### Band gap and lattice parameter c of crystals of space group R-3c that contain sulfur

This table lists the band gap and lattice parameter c of 6 crystals of space group R-3c that contain sulfur. The values were calculated with r2SCAN in the unnamed plane-wave code.

| crystal | band gap (eV) | c (Å) |
|---|---|---|
| Al2S3 | 2.889 | 16.372 |
| Lu2S3 | 2.854 | 18.193 |
| Ga2S3 | 1.057 | 16.669 |
| In2S3 | 1.008 | 17.731 |
| Zr3S | 0.000 | 17.261 |
| TeS3 | 0.000 | 13.321 |

In this table, the band gap and the lattice parameter c are not clearly related. One element changes down its group in the series Al2S3 2.889 eV, Ga2S3 1.057 eV, In2S3 1.008 eV. Along this series, the band gap drops at each step.